**Crystals that contain germanium and their calculated density and mean nearest-neighbour distance**

We take 17 crystals that contain germanium and compare their density and mean nearest-neighbour distance, calculated with PET-MAD-S 1.6 using UPET. Mean atomic mass is read off the composition, so it is not a result of the runs.

```
crystal	density (g/cm³)	mean atomic mass (u)	mean nearest-neighbour distance (Å)
SiGeO4 (Imm2)	2.446	27	1.633
TiGeO4 (Pnc2)	5.279	31	1.864
SiGeSn2O8 (P2/m)	6.276	39	1.877
GeS2 (Pa-3)	4.204	46	2.453
Ge5C3 (Cm)	5.716	50	1.913
RbGeCl3 (P2_1/m)	2.802	53	2.538
Y4Al4SiGe3 (Amm2)	4.875	59	2.766
Zr4GeC3 (P-43m)	5.242	59	2.268
CaNi2Ge2 (I4/mmm)	6.146	61	2.503
Ge2SeS (Pmm2)	4.842	64	2.564
NiPdSiGe (Pmc2_1)	7.862	66	2.357
Ge9Pb (R3m)	5.755	86	2.487
RuGe (P2_13)	9.986	87	2.432
ZrTaSiGe (Pm)	9.202	93	2.579
Ni2Ir2SiGe3 (Pm)	10.810	93	2.392
GeSn5Se6 (C2/m)	5.925	95	2.919
TaGe (I4_1md)	11.909	127	2.622
```

Crystals with a higher density tend to have a higher mean atomic mass as well, though not in every case. Take SiGeSn2O8 and Ge2SeS: the density is higher for SiGeSn2O8 (6.276 g/cm³ against 4.842 g/cm³), but the mean atomic mass is lower (39 u against 64 u).

Take the ratio that defines density, mean atomic mass over volume per atom. Ge2SeS has the heavier atoms, but its volume per atom is 21.97 Å³, against 10.28 Å³ for SiGeSn2O8. That is why Ge2SeS comes out as the less dense crystal. The density spans from SiGeO4, at 2.446 g/cm³, to TaGe, at 11.909 g/cm³.